Using VASP with revTPSS, effective electron mass, minimum direct gap and lattice parameter a were calculated for 7 crystals of space group P4/mmm that contain oxygen. The table gives the results.

```
crystal	electron mass (mₑ)	minimum direct gap (eV)	a (Å)
Mg2ZrTiO6	0.3	1.0	3.9907
YBi2ClO4	0.2	1.6	3.8689
TiGe2SnO6	0.3	1.9	3.9553
Mg2TiSnO6	0.3	2.1	3.9298
HfSnPb2O6	0.3	2.5	4.1097
BaHfAl2O6	0.5	2.6	3.7429
Sr3Zr2HfO9	0.5	3.8	4.1456
```

Plotted against each other, lattice parameter a and minimum direct gap show no clear pattern for these crystals. At 4.1456 Å, the lattice parameter a of Sr3Zr2HfO9 is the largest in the set, while BaHfAl2O6 sits at the bottom with 3.7429 Å.